The table below collects the calculated formation energy and density of states near the Fermi level of 9 crystals that contain tin, obtained with PBEsol in Quantum ESPRESSO. As for the mean atomic mass, it follows from the formula and involves no calculation.

```
crystal      structure  mean atomic mass (u)  formation energy (eV/atom)  DOS within 0.2 eV of the Fermi level (states/eV per atom)
HfSnSe4           Cmmm                 102.2                      -0.660                                                       0.18
Si2GeSnN4          I-4                  37.9                      -0.340                                                       0.13
Ti2HgSn           Pmmm                 103.8                      -0.260                                                       0.79
CuAuSn2          P-6m2                 124.5                      -0.146                                                       0.34
NiCu2Sn         Pmn2_1                  76.1                      -0.088                                                       0.44
CuAg5Sn2            Pm                 105.0                      -0.019                                                       0.26
AgSnSb3             Cm                 118.4                       0.135                                                       0.49
Ti2Si3Sn2C3        R3m                  45.3                       0.288                                                       0.50
Co2AuSn          P-6m2                 108.4                       0.294                                                       1.14
```

Where the formation energy is higher, the density of states near the Fermi level is usually higher too. For CuAg5Sn2, the formation energy of -0.019 eV/atom exceeds the -0.260 eV/atom of Ti2HgSn, yet its density of states near the Fermi level is lower, 0.26 states/eV per atom against 0.79 states/eV per atom, contrary to the trend.